Table of longitudinal speed of sound, Poisson's ratio and Debye temperature for crystals that contain aluminium

For 10 crystals that contain aluminium, the table gives the longitudinal speed of sound, Poisson's ratio and Debye temperature as calculated with PET-OMat-S in UPET.

| crystal | structure | longitudinal speed of sound (km/s) | Poisson's ratio | elastic Debye temperature (K) |
|---|---|---|---|---|
| Al2GaIn5Te8 | C2 | 2.53 | 0.24 | 153 |
| LaAlInAu3 | P2/m | 3.40 | 0.35 | 198 |
| AlGa4Sb3As2 | R3m | 4.26 | 0.25 | 270 |
| Rb2KAlF6 | Fm-3m | 4.32 | 0.29 | 303 |
| AlFeAs2O6 | R3m | 5.53 | 0.34 | 391 |
| Al2CuRu | Cmme | 5.91 | 0.34 | 409 |
| Al6Co2Cu3Rh | Cmmm | 5.99 | 0.32 | 439 |
| AlGaCo2 | Heusler | 6.05 | 0.30 | 471 |
| AlNi4 | I4/m | 6.13 | 0.31 | 476 |
| ScAlGa2In2N6 | Cm | 6.59 | 0.30 | 494 |

Every crystal holds the same rank in the Debye temperature as in the longitudinal speed of sound. Averaged over the 3 crystals that contain indium, the longitudinal speed of sound is 4.17 km/s. Averaged over the others, it is 5.46 km/s.